Crystals of three elements and their band gap, volume per atom and maximum zone-centre phonon frequency without LO shift

Listed below are 19 crystals of three elements together with their band gap, volume per atom and maximum zone-centre phonon frequency without LO shift. These values were obtained from calculations with PBEsol performed in VASP.

```
crystal            band gap (eV)  volume per atom (Å³)  max. phonon at Γ, no LO shift (cm⁻¹)
TiSiO4 (Pmc2_1)              3.7                18.736                                1147.0
MgSiO3 (R-3c)                3.7                10.438                                1042.8
Mg6ZnO7 (I4/mmm)             2.8                 9.395                                 661.2
TaInO4 (P-4m2)               2.7                11.152                                 677.2
Zr2CN4 (P-3m1)               2.0                12.365                                2104.0
Ga4InP5 (I-4)                1.5                21.048                                 374.9
B3AsP2 (Imm2)                1.0                12.204                                 801.2
B3As2P (Imm2)                1.0                12.899                                 775.7
Mg7ZnSe8 (Cmmm)              0.9                20.004                                 321.6
FeAsCl (Pmn2_1)              0.3                15.694                                 377.3
Pb5Se3S2 (I4/mmm)            0.2                27.358                                 190.8
BaCuAs (P-6m2)               0.0                24.119                                 191.7
HfNbC2 (P-3m1)               0.0                12.215                                 643.3
VBO3 (R-3c)                  0.0                 8.790                                1180.7
Ta2Co5Ir (Amm2)              0.0                12.159                                 291.2
Na4IrO4 (I4/m)               0.0                13.118                                 705.8
TaVB4 (Pmma)                 0.0                 8.438                                 950.8
YTiGa (P4/nmm)               0.0                20.932                                 252.1
InNiSb2 (P-4m2)              0.0                27.374                                 276.4
```

The maximum zone-centre phonon frequency without LO shift and the volume per atom tended to move in opposite directions: where the maximum zone-centre phonon frequency without LO shift was higher, the volume per atom was usually smaller. This did not hold for TiSiO4 and Mg6ZnO7. The maximum zone-centre phonon frequency without LO shift of TiSiO4, 1147.0 cm⁻¹, exceeded that of Mg6ZnO7, 661.2 cm⁻¹, but the volume per atom of TiSiO4 was larger, at 18.736 Å³ against 9.395 Å³. The highest maximum zone-centre phonon frequency without LO shift in the table was found for Zr2CN4 (2104.0 cm⁻¹), the lowest for Pb5Se3S2 (190.8 cm⁻¹).